For 15 crystals of space group P-4m2 I computed the lattice parameter a and band gap using revTPSS as implemented in VASP. The values are collected below. The mean atomic mass is not a result of the calculations. It follows directly from the formula.

| crystal | a (Å) | band gap (eV) | mean atomic mass (u) |
|---|---|---|---|
| ZrHfO4 | 3.5901 | 4.35 | 56 |
| GaAlN2 | 3.1519 | 2.68 | 31 |
| YTaO4 | 3.5776 | 2.38 | 56 |
| NbAlO4 | 3.3909 | 2.30 | 31 |
| LaTaO4 | 3.6247 | 2.02 | 64 |
| HfSnO4 | 3.5707 | 1.90 | 60 |
| Al2AsP | 3.9470 | 1.25 | 40 |
| GaInP2 | 4.0046 | 1.01 | 62 |
| GaAlSb2 | 4.3558 | 0.52 | 85 |
| Si3Ge | 3.8891 | 0.29 | 39 |
| In2PN | 3.8817 | 0.00 | 69 |
| B2AsN | 2.9855 | 0.00 | 28 |
| In2SbP | 4.4080 | 0.00 | 96 |
| GaInSb2 | 4.4778 | 0.00 | 107 |
| GaInAs2 | 4.1622 | 0.00 | 84 |

The largest lattice parameter a here belongs to GaInSb2, at 4.4778 Å. At the other end is B2AsN, with 2.9855 Å. On the whole, the mean atomic mass is higher where the lattice parameter a is larger. An exception I find is Si3Ge, whose lattice parameter a (3.8891 Å) is larger than that of HfSnO4 (3.5707 Å) while its mean atomic mass (39 u) is lower than that of HfSnO4 (60 u). In the series GaInP2 4.0046 Å, GaInAs2 4.1622 Å, GaInSb2 4.4778 Å, where only one element changes down its group, the lattice parameter a increases every time.